**Computed minimum optical phonon frequency and static permittivity for crystals of space group R-3m**

The table below lists the minimum optical phonon frequency and static permittivity of 8 crystals of space group R-3m, all calculated with r2SCAN in the unnamed plane-wave code.

```
crystal  min. optical phonon at Γ (cm⁻¹)  static relative permittivity
GaAlN2                               202                          28.9
YCuO2                                127                          10.3
YAuO2                                 96                          11.1
YAgO2                                 89                           9.9
GaP                                   77                          12.2
Na4HgP2                               55                           8.7
K4ZnP2                                54                           7.8
K4BrCl3                               53                           4.8
```

- Where the static permittivity is higher, the minimum optical phonon frequency is usually higher as well.
- The comparison of GaP with YCuO2 goes against the trend. With 12.2 to 10.3, GaP has the higher static permittivity, but with 77 cm⁻¹ to 127 cm⁻¹, its minimum optical phonon frequency is the lower of the two.
- The static permittivity spans the range from 4.8 for K4BrCl3 to 28.9 for GaAlN2.